The table lists density, mean nearest-neighbour distance and band gap for 19 crystals of space group P1 that contain sulfur, calculated with r2SCAN in VASP.

| crystal | density (g/cm³) | mean nearest-neighbour distance (Å) | band gap (eV) |
|---|---|---|---|
| Zr3HfS8 | 4.78 | 2.5430 | 1.04 |
| GaIn3S6 | 3.92 | 2.3456 | 1.65 |
| Cu2HgGeS4 | 5.40 | 2.2766 | 0.00 |
| Al4Cu4TeSe3S4 | 4.32 | 2.3383 | 1.73 |
| Si2Sn2Se7S | 4.19 | 2.2898 | 2.02 |
| TiGe2S2O4 | 3.34 | 1.8555 | 2.57 |
| Cu4SiGeS6 | 4.25 | 2.2002 | 0.79 |
| Si3SnSe7S | 3.97 | 2.2694 | 2.27 |
| Cu3AgGe2S6 | 4.58 | 2.2624 | 0.00 |
| Ga3InS6 | 3.75 | 2.2745 | 2.28 |
| AlGa3Te2Se2S2 | 4.32 | 2.3832 | 2.21 |
| Sn4Se5S3 | 4.29 | 2.4703 | 1.87 |
| Cd12TeSeS10 | 4.91 | 2.5621 | 1.22 |
| CdCu2GeS4 | 4.61 | 2.2960 | 0.59 |
| Zn4Hg5Te6S3 | 6.74 | 2.5610 | 0.00 |
| Ga2Ag2SeS3 | 4.93 | 2.3426 | 0.00 |
| Al2Cu2TeSeS2 | 4.42 | 2.3539 | 1.67 |
| ZrZnCu2Se3S | 5.16 | 2.3622 | 1.09 |
| Ge2SnS4O2 | 3.58 | 1.9896 | 1.88 |

A larger band gap tends to go with a lower density. Compare AlGa3Te2Se2S2 with GaIn3S6. With 2.21 eV, AlGa3Te2Se2S2 has the larger band gap (against 1.65 eV), yet its density of 4.32 g/cm³ is higher than the 3.92 g/cm³ of GaIn3S6. Mean band gap: 2.01 eV for the 4 crystals that contain tin, 1.12 eV for the rest.